**Films that contain indium: electron affinity and minimum direct gap**

Calculations with HSE06@PBE in GPAW gave the electron affinity and minimum direct gap shown here for 18 films that contain indium. All structures had been relaxed with PBEsol before these calculations.

```
crystal	crystal structure	film	electron affinity (eV)	minimum direct gap (eV)
GaInTeS(100)	Pmn2_1	6.1 Å	4.7	0.968
GaIn4AsP4(010)	Cm	6.2 Å	4.5	1.284
InP(110)	zinc blende	6.2 Å	4.4	1.744
Ga2InN3(10-10)	–	8 Å, In at the surface	4.3	1.281
Al2GaInO6(10-10)	P-3m1	5.5 Å	4.2	3.334
GaInTe5(100)	I-4	15.9 Å	4.2	1.654
In2S3(0001)	R-3c	5.9 Å	4.2	2.294
InAlN2(11-20)	R3m	8.2 Å	4.1	1.963
InS(001)	Pnnm	7.9 Å	4.0	2.042
Al2GaInP4(010)	Cm	7.9 Å	3.9	2.390
AlGa3In2N6(10-10)	P31m	14.8 Å	3.9	2.397
In2AsP(110)	I-42d	8.4 Å	3.7	1.650
GaInP2(11-20)	P3m1	4.0 Å	3.5	2.639
RbInBr4(010)	P2_1/c	7.2 Å	3.5	3.811
AlIn3P4(11-20)	P3m1	8.1 Å	3.4	2.445
Al3In2AsP4(100)	Imm2	4.0 Å	3.4	2.745
Al2In3As2P3(010)	Cm	4.1 Å	3.4	2.615
Al5InO9(0001)	–	13 Å, In at the surface	2.1	3.614
```

A larger minimum direct gap mostly goes with a smaller electron affinity in this set. Against the trend, Al2GaInO6(10-10), although its minimum direct gap (3.334 eV) is larger than that of In2AsP(110) (1.650 eV), has an electron affinity of 4.2 eV, which is larger than the 3.7 eV of In2AsP(110). Mean minimum direct gap: 2.688 eV for the 8 crystals that contain aluminium, 1.937 eV for the rest.